# Calculated distance to the site's neighbours and substitution energy for scandium-doped crystals

All 17 scandium-doped crystals in the table were run through VASP 6.6.1 with PBEsol to obtain their distance to the site's neighbours and substitution energy.

| crystal | crystal structure | defect | mean distance to neighbours (Å) | substitution energy (eV) |
|---|---|---|---|---|
| LuIn3 | Cu3Au type | Sc-doped, cell of 32 atoms | 3.17 | 0.059 |
| Hf | hcp | Sc-doped, cell of 36 atoms | 3.13 | −0.107 |
| ZrRuAs | P-62m | Sc-doped, cell of 27 atoms | 3.05 | −0.224 |
| TiAl | WC type | Sc-doped, cell of 36 atoms | 2.92 | 0.290 |
| CaSi2 | R-3m | Sc-doped, cell of 24 atoms | 2.92 | 0.201 |
| ZrAlNi | P-62m | Sc-doped, cell of 27 atoms | 2.86 | −0.030 |
| La2O3 | P-3m1 | Sc-doped, cell of 45 atoms | 2.52 | 0.359 |
| ZnS | P6_3mc | Sc-doped, cell of 36 atoms | 2.47 | −0.498 |
| HfC | rock salt | Sc-doped, cell of 32 atoms | 2.32 | 1.147 |
| Lu2O3 | P-3m1 | Sc-doped, −1.5% biaxial strain in the (0001) plane, cell of 30 atoms | 2.28 | 0.022 |
| TaNbC2 | R-3m | Sc-doped, cell of 32 atoms | 2.25 | −0.815 |
| TaNbC | P3m1 | Sc-doped, cell of 27 atoms | 2.25 | 0.469 |
| Nb2PC | P6_3/mmc | Sc-doped, cell of 32 atoms | 2.25 | −0.739 |
| TiC | rock salt | Sc-doped, cell of 32 atoms | 2.21 | 1.339 |
| VC | rock salt | Sc-doped, cell of 32 atoms | 2.14 | 0.349 |
| YGaN2 | P-4m2 | Sc-doped, cell of 32 atoms | 2.08 | −0.660 |
| SrTiO3 | I4/mcm | Sc-doped, cell of 40 atoms | 2.05 | 1.765 |

Of all entries, Sc-doped SrTiO3 comes out with the highest substitution energy (1.765 eV) and Sc-doped TaNbC2 with the lowest substitution energy (−0.815 eV). Knowing the substitution energy of a crystal here says little about its distance to the site's neighbours. Mean substitution energy: 1.131 eV for the 3 crystals that contain titanium, −0.033 eV for all others. Neutral defects throughout, and the energies assume atoms are exchanged with the pure elements.